The following table holds calculated values of the net spin moment per atom and mean nearest-neighbour distance for 12 films with (110) faces. The calculations were done with PBE in GPAW.

| crystal | crystal structure | film | net moment per atom (μB) | mean nearest-neighbour distance (Å) |
|---|---|---|---|---|
| Fe2NiCu(110) | P4/mmm | 3.6 Å | 1.66 | 2.42 |
| MnZnPd2(110) | Pmmm | 6.7 Å | 1.12 | 2.64 |
| MnInNi2(110) | Heusler | 4.3 Å | 1.14 | 2.51 |
| TiFe2Mo(110) | P4/mmm | 6.3 Å | 0.09 | 2.50 |
| Fe(110) | bcc | 22.0 Å | 2.26 | 2.46 |
| MnAlAu2(110) | Heusler | 4.5 Å | 1.14 | 2.74 |
| Co(110) | fcc | 12.4 Å | 1.70 | 2.43 |
| MnFe2Co(110) | P4mm | 8.0 Å | 2.19 | 2.42 |
| BeCo(110) | CsCl type | 11.0 Å | 0.26 | 2.23 |
| Fe2Ru5(110) | – | 9 Å, Fe at the surface | 0.91 | 2.56 |
| NbMn2Al(110) | Heusler | 6.4 Å | 0.94 | 2.58 |
| CoMoSi(110) | half-Heusler | 3.9 Å | 0.08 | 2.27 |

The net spin moment per atom is largest for Fe(110) (2.26 μB) and smallest for CoMoSi(110) (0.08 μB). Within this table, the net spin moment per atom gives no clear indication of the mean nearest-neighbour distance.